**The band gap, effective electron mass and volume per atom of crystals that contain arsenic**

Here we turn to 7 crystals that contain arsenic, whose band gap, effective electron mass and volume per atom were calculated with PBEsol. All calculations were made in the unnamed code, and the table below sets out the results.

```
crystal	structure	band gap (eV)	electron mass (mₑ)	volume per atom (Å³)
B5SbAs3P	R3m	0.4	0.3	13.979
Si3GeAs4SeO	P1	0.4	0.6	22.965
CaLa3As3S	P-6m2	0.5	0.6	32.245
Y2BeAs2Te	P-6m2	0.7	0.5	28.657
Mg2GeSnAs3P	P1	0.8	0.1	25.338
FeAsS	P2_1/c	0.8	2.7	13.846
Al4AsP3	P-43m	1.2	0.3	21.026
```

In this set of crystals, knowing the band gap tells us little about the effective electron mass. The two show no clear connection.